**A table of calculated formation energy and density of states near the Fermi level for crystals that contain tin**

We calculated the formation energy and density of states near the Fermi level of 8 crystals that contain tin with PBEsol, using GPAW, and collected the results in the table below. Unlike the other columns, the mean atomic mass was derived from the formula rather than calculated.

```
crystal      structure  formation energy (eV/atom)  DOS within 0.2 eV of the Fermi level (states/eV per atom)  mean atomic mass (u)
GeSnP2           I-42d                      0.1274                                                       0.32                  63.3
TiSnPbC           Pmm2                      0.8871                                                       0.60                  96.4
AgSn2AsBr2       P-6m2                     -0.3127                                                       0.13                  96.7
Cu2Ag3AuSn2        R3m                      0.0358                                                       0.24                 110.6
CdSnPbSe3         I4mm                     -0.4600                                                       0.07                 112.5
MgAgHgSn         F-43m                     -0.0425                                                       0.49                 112.9
In6Sn             C2/m                     -0.0019                                                       0.44                 115.4
Ag2AuSn           Pmm2                     -0.0877                                                       0.26                 132.9
```

The calculations placed TiSnPbC at the top of the range in formation energy, with 0.8871 eV/atom, and CdSnPbSe3 at the bottom, with -0.4600 eV/atom. The data showed a general tendency for the formation energy to be higher where the density of states near the Fermi level was higher. The comparison of MgAgHgSn with GeSnP2 ran counter to this: a density of states near the Fermi level of 0.49 states/eV per atom against 0.32 states/eV per atom came with a formation energy of -0.0425 eV/atom against 0.1274 eV/atom, so the formation energy of MgAgHgSn was lower.